For each of 14 point defects in crystals that contain platinum, the table shows the density of states near the Fermi level and maximum atomic spin moment. These are calculated values (PBEsol, VASP 6.6.1).

```
crystal,crystal structure,defect,DOS within 0.4 eV of the Fermi level (states/eV per atom),max. spin moment of an atom (μB)
Pt,fcc,"close pair of Ni dopants, cell of 16 atoms",1.6,0.673
CoNi3PdPt3,P-4m2,16.7% Cu,1.3,1.883
ThPt2Si2,Immm,"25% Fe, −1.2% biaxial strain in the (100) plane",0.6,1.355
Nb3Pt,Pm-3n,12.5% Fe,1.0,0.885
CoPtO2,R-3m,14.3% Cu,0.4,0.638
CoNiPt2,Pmmm,25% Al,1.2,1.908
Fe3Co2Pt,P4/mmm,12.5% Ru,1.1,2.787
Fe9CoPt2,P2/m,5.56% Mn,0.8,3.121
MnPtSn,half-Heusler,25% Ir,0.7,3.593
FeNiPdPt,Pmmm,25% Co,0.9,3.059
Fe6PdPt,P4/mmm,"Pd-on-Fe antisite (site 2 of 2), cell of 32 atoms",1.1,2.671
Al3CoPtRu,P4mm,"Ni-doped, cell of 24 atoms",0.4,0.487
FePt3,Cu3Au type,"Pt vacancy, cell of 31 atoms",1.0,3.209
Fe2Ni5Pt,Cmmm,12.5% Ru,1.0,2.979
```

Sorting by maximum atomic spin moment leaves the density of states near the Fermi level scattered without a visible pattern. The largest maximum atomic spin moment belongs to MnPtSn with 25% Ir (3.593 μB), the smallest maximum atomic spin moment to Ni-doped Al3CoPtRu (0.487 μB). In the table, 6 crystals contain iron. Their mean maximum atomic spin moment is 2.971 μB, compared with 1.428 μB for the rest.